Crystals that contain hafnium, computed effective electron mass and minimum direct gap

Calculations with GLLB-SC in GPAW 26.7.0 were carried out for 6 crystals that contain hafnium. The table gives the resulting effective electron mass and minimum direct gap. The structures used here are those obtained from a relaxation with r2SCAN. The mean atomic mass is derived from the formula alone and does not come from the calculations.

```
crystal,structure,electron mass (mₑ),minimum direct gap (eV),mean atomic mass (u)
ZrHfSe4,P2_1/m,0.39,1.46,98
HfSnSO2,P4/mmm,0.17,1.44,72
HfO2,C2/m,2.37,8.41,70
Hf2Ti2SeS7,Cm,0.50,0.60,63
ZrHf3O8,P-42m,1.17,7.74,63
HfSiO4,P-42_1m,2.42,6.12,45
```

- On the whole, the minimum direct gap is larger where the effective electron mass is larger, though the tendency is not strict.
- Hf2Ti2SeS7 and ZrHfSe4 run against this tendency. Hf2Ti2SeS7 has the larger effective electron mass of the two (0.50 mₑ against 0.39 mₑ), yet its minimum direct gap is smaller (0.60 eV against 1.46 eV).
- Of the crystals in the table, HfO2 has the largest minimum direct gap (8.41 eV) and Hf2Ti2SeS7 the smallest (0.60 eV).